## Table of band gap, volume per atom, effective electron mass and lattice parameter b for crystals of space group Pmn2_1

This entry covers 6 crystals of space group Pmn2_1. Their band gap, volume per atom, effective electron mass and lattice parameter b come from HSE06 calculations run in the unnamed code.

```
crystal,band gap (eV),volume per atom (Å³),electron mass (mₑ),b (Å)
FeAg2GeSe4,1.1,25.295,0.129,7.352
ScInO3,3.9,11.066,0.362,6.106
YScO3,3.7,11.611,0.680,6.050
GdYSc2O6,6.2,12.347,1.762,5.716
ScGaO3,4.8,11.543,0.873,5.622
IrGeP,0.5,15.689,0.653,5.380
```

The largest band gap belongs to GdYSc2O6, and the smallest to IrGeP. The effective electron mass mostly rises along with the band gap. FeAg2GeSe4 and IrGeP go against this: FeAg2GeSe4 has a band gap of 1.1 eV and IrGeP one of 0.5 eV, but the effective electron mass is 0.129 mₑ for FeAg2GeSe4 and 0.653 mₑ for IrGeP, so that of FeAg2GeSe4 is smaller.